### Computed change in volume per atom, distance to the site's neighbours and density of states near the Fermi level across tungsten-doped crystals

The table below lists change in volume per atom, distance to the site's neighbours and density of states near the Fermi level for 12 tungsten-doped crystals, all calculated with r2SCAN in the unnamed plane-wave code.

| crystal | crystal structure | defect | change in volume (%) | mean distance to neighbours (Å) | DOS within 0.4 eV of the Fermi level (states/eV per atom) |
|---|---|---|---|---|---|
| ZrHfC | Pmn2_1 | W-doped, cell of 24 atoms | -1.94 | 2.1506 | 0.523 |
| Sc7P3 | P6_3mc | W-doped, cell of 40 atoms | -1.67 | 2.6198 | 0.793 |
| Nb2AlC | P6_3/mmc | W-doped, cell of 32 atoms | -0.68 | 2.1332 | 0.345 |
| Ti3Nb2CN4 | Cm | W-doped, cell of 30 atoms | -0.57 | 2.1780 | 0.387 |
| HfNbCN | R3m | W-doped, cell of 28 atoms | -0.57 | 2.2309 | 0.309 |
| Nb3Pt | Pm-3n | W-doped, cell of 32 atoms | -0.41 | 2.9847 | 1.038 |
| Ta2Nb3C5 | R-3m | W-doped, cell of 40 atoms | -0.36 | 2.2189 | 0.337 |
| TiNb4N5 | I4/mmm | W-doped, cell of 50 atoms | -0.23 | 2.2022 | 0.414 |
| Ti | P6/mmm | W-doped, cell of 48 atoms | -0.19 | 2.8548 | 1.071 |
| MoAs | P6_3/mmc | W-doped, cell of 32 atoms | -0.02 | 2.5571 | 0.450 |
| TaMoN2 | P-6 | W-doped, cell of 36 atoms | 0.04 | 2.1174 | 0.495 |
| VIr | P4/mmm | W-doped, cell of 32 atoms | 0.65 | 2.7035 | 0.972 |

Of all entries, W-doped VIr shows the largest change in volume per atom, 0.65 %, and W-doped ZrHfC the smallest, -1.94 %. No clear trend links change in volume per atom to density of states near the Fermi level in this set.